**Mean nearest-neighbour distance, ionisation energy and band gap of films that contain oxygen**

For 18 films that contain oxygen, the mean nearest-neighbour distance, ionisation energy and band gap were calculated with vdW-DF-cx using SIESTA 5.4.2, and the results are collected below.

```
crystal            crystal structure    film  mean nearest-neighbour distance (Å)  ionisation energy (eV)  band gap (eV)
Ba2SnO4(001)                  I4/mmm  13.3 Å                                2.270                    3.51          2.412
Sr2ZnCu2S2O2(100)             I4/mmm   7.9 Å                                2.250                    3.96          1.050
ZnO(001)                   rock salt  14.9 Å                                2.130                    4.89          0.993
MgO(001)                   rock salt   6.3 Å                                2.123                    5.07          3.693
SnO2(001)                     rutile   8.0 Å                                2.044                    6.42          0.257
Li2O(111)               antifluorite  13.4 Å                                2.034                    3.80          3.377
ZrO2(010)                     P2_1/c   7.9 Å                                2.026                    3.54          2.299
HfO2(100)                   P4_2/nmc   7.1 Å                                2.012                    5.82          3.723
InCuO2(11-20)                    R3m   3.5 Å                                1.965                    5.13          0.637
InGaZnO4(11-20)                  R3m   6.6 Å                                1.958                    6.36          1.558
Ta2O5(010)                      Cmmm   6.5 Å                                1.930                    5.50          1.792
Al2CuAgO4(11-20)               P-6m2   7.3 Å                                1.876                    4.82          1.115
ZnWO4(010)                      P2/c  11.6 Å                                1.873                    7.24          3.001
TiO2(100)                       C2/m  11.8 Å                                1.848                    7.47          2.751
TiSiO4(010)                     Cmmm   6.3 Å                                1.794                    7.77          1.436
SiGeO4(010)                     Cmmm   6.2 Å                                1.793                    8.00          2.059
KCaCO3F(11-20)                 P-6m2  10.3 Å                                1.783                    5.69          4.383
GeO2(100)                   P4_32_12   7.5 Å                                1.774                    7.23          1.980
```

Crystals with a larger mean nearest-neighbour distance mostly have a lower ionisation energy. SnO2(001) does not fit this tendency. Its mean nearest-neighbour distance is larger than that of Al2CuAgO4(11-20) (2.044 Å against 1.876 Å), yet its ionisation energy is higher (6.42 eV against 4.82 eV). SiGeO4(010) and KCaCO3F(11-20) have nearly the same mean nearest-neighbour distance (1.793 Å and 1.783 Å) but clearly different ionisation energies (8.00 eV and 5.69 eV). Looking at the ionisation energy, Ba2SnO4(001) is at the low end of the table with 3.51 eV and SiGeO4(010) at the high end with 8.00 eV.